For 11 crystals of the CsCl type we calculated the Poisson's ratio, elastic constant C11, density of states near the Fermi level and Drude plasma energy with PBEsol in GPAW 26.7.0, and the results are in the table below.

| crystal | Poisson's ratio | C11 (GPa) | DOS within 0.2 eV of the Fermi level (states/eV per atom) | Drude plasma energy (eV) |
|---|---|---|---|---|
| CuPd | 0.37 | 206.1 | 1.01 | 5.931 |
| LaZn | 0.28 | 73.0 | 1.00 | 5.078 |
| MgAg | 0.31 | 91.2 | 0.28 | 8.507 |
| NbW | 0.34 | 400.9 | 0.58 | 8.361 |
| YMg | 0.29 | 54.0 | 1.26 | 3.792 |
| HfRu | 0.29 | 396.6 | 0.23 | 4.376 |
| TaW | 0.35 | 393.1 | 0.69 | 8.219 |
| YZn | 0.28 | 97.0 | 1.15 | 4.158 |
| TaMo | 0.34 | 404.2 | 0.60 | 8.126 |
| SrTl | 0.26 | 43.1 | 0.56 | 5.504 |
| LiPd | 0.34 | 103.2 | 0.34 | 7.035 |

There is a rough trend that the elastic constant C11 is higher where the Poisson's ratio is higher. CuPd and NbW do not follow this. The Poisson's ratio of CuPd is higher (0.37 versus 0.34), but its elastic constant C11 of 206.1 GPa is lower than the 400.9 GPa of NbW.

LiPd and HfRu are a further case. With a Poisson's ratio of 0.34 against 0.29, LiPd has the higher Poisson's ratio, and still its elastic constant C11 is lower: 103.2 GPa for LiPd, 396.6 GPa for HfRu. TaMo comes out with the highest elastic constant C11, at 404.2 GPa, while SrTl has the lowest elastic constant C11, at 43.1 GPa.